Using RPBE in GPAW, I worked out the band gap and volume per atom for 9 crystals of space group P-4m2, and these calculated values make up the table below.

| crystal | band gap (eV) | volume per atom (Å³) |
|---|---|---|
| GaAlSb2 | 0.316 | 30.91 |
| Ga2BiAs | 0.000 | 29.38 |
| SiGe2Sn | 0.000 | 26.39 |
| MnHgS2 | 0.000 | 25.39 |
| Ga2AsP | 0.667 | 23.19 |
| Si3C | 0.000 | 15.20 |
| ScNbO4 | 1.936 | 11.10 |
| NbAlO4 | 2.169 | 10.32 |
| SiC3 | 1.362 | 8.23 |

Broadly speaking, the band gap falls as the volume per atom rises, though there are some exceptions. GaAlSb2 and MnHgS2 are a case where the tendency fails, since GaAlSb2 has the larger volume per atom (30.91 Å³ compared with 25.39 Å³) but a band gap that is larger (0.316 eV compared with 0.000 eV).